We used VASP with TPSS to calculate the densities of states near the Fermi level of 19 crystals that contain carbon. The table shows the values. The structures used here had been relaxed with r2SCAN. The mean atomic mass is not a calculated result. It follows from the formula. These calculations do not show whether all of these crystals can be made. Some exist only on paper.

```
crystal	DOS within 0.2 eV of the Fermi level (states/eV per atom)	mean atomic mass (u)
MoSiC2 (P3m1)	0.427	37.01
Zr2CO (P6_3/mmc)	0.254	52.61
Hf4CN3 (Cmmm)	0.243	96.00
ZrHfSiC (R3m)	0.361	77.45
Ti4MoC2N3 (R3m)	0.428	35.35
Ti4WC2N3 (R3m)	0.413	44.14
Hf3Ti3C4 (P3m1)	0.395	72.71
Zr2Ti2CN3 (R3m)	0.352	41.53
Zr3HfGe2C2 (Cmm2)	0.781	77.68
Si7C (P-4m2)	0.038	26.08
ZrVCN (R3m)	0.453	42.05
MoSi3C4 (P3m1)	0.240	28.53
HfV2SiC4 (P3m1)	0.605	44.56
Zr2CS (P6_3/mmc)	0.210	56.63
SiPb2C (Cm)	0.372	113.62
GeC (P3m1)	0.190	42.32
Ge5C (I-4m2)	0.095	62.53
Ti4NbC2N3 (R3m)	0.387	35.04
ZrHfC2 (Pmmn)	0.144	73.43
```

The mean atomic mass shows no clear trend with the density of states near the Fermi level. Hf4CN3 and MoSi3C4 are close in density of states near the Fermi level (0.243 states/eV per atom, 0.240 states/eV per atom) but not in mean atomic mass (96.00 u, 28.53 u). Of all entries, Zr3HfGe2C2 has the highest density of states near the Fermi level (0.781 states/eV per atom). Si7C has the lowest (0.038 states/eV per atom).